## Crystals of space group Pm-3m: refractive index, bulk modulus and Poisson's ratio

Calculations with LDA in Quantum ESPRESSO 7.5 gave the refractive index, bulk modulus and Poisson's ratio of the 8 crystals of space group Pm-3m listed here.

```
crystal   long-wavelength refractive index  bulk modulus (GPa)  Poisson's ratio
Ba3CdF8                                1.6                  82           0.3540
BaCd3F8                                1.7                 108           0.3882
Li4IBr3                                2.0                  31           0.2335
Li4I3Br                                2.1                  27           0.2321
Li4H3I                                 2.1                  28           0.2055
Li4HI3                                 2.1                  26           0.2173
Sr4TeS3                                2.3                  51           0.2403
Ba3PbSe4                               2.8                  47           0.2828
```

The Poisson's ratio ranged from 0.2055 for Li4H3I to 0.3882 for BaCd3F8. The table showed a tendency for crystals of higher bulk modulus to have a higher Poisson's ratio. The tendency did not hold for Li4H3I and Li4I3Br. With a higher bulk modulus (28 GPa against 27 GPa), Li4H3I nevertheless had the lower Poisson's ratio of the two (0.2055 against 0.2321). Divided into the 3 crystals that contain barium and the remaining ones, the table gave mean values of Poisson's ratio of 0.3417 and 0.2257.